# Band gap and density of crystals of space group C2/m that contain manganese

We calculated the band gap and density of 11 crystals of space group C2/m that contain manganese. The method was r2SCAN+rVV10, and the program was the unnamed code. The calculations do not give the mean atomic mass. We obtain it from the formula.

```
crystal	mean atomic mass (u)	band gap (eV)	density (g/cm³)
MnRu5Sn6	106	0.0	9.0
MnI2	103	2.3	5.1
MnSnSe4	82	0.0	5.7
Ti3TaMn4	68	0.0	8.6
Ti3NbMn4	57	0.0	7.2
Sr4MnCuO6	47	0.0	5.4
MnPS3	36	0.7	2.9
Mn2As2O7	34	1.1	4.5
V2Mn2O7	29	0.4	4.0
MnAl2FeF10	25	1.5	3.6
MnH2O2	18	1.6	3.4
```

The density and the band gap tend to move in opposite ways. A higher density usually comes with a smaller band gap. MnPS3 and MnI2 are a counterexample. With 5.1 g/cm³ against 2.9 g/cm³, MnI2 has the higher density. But its band gap is larger: 2.3 eV, against 0.7 eV for MnPS3.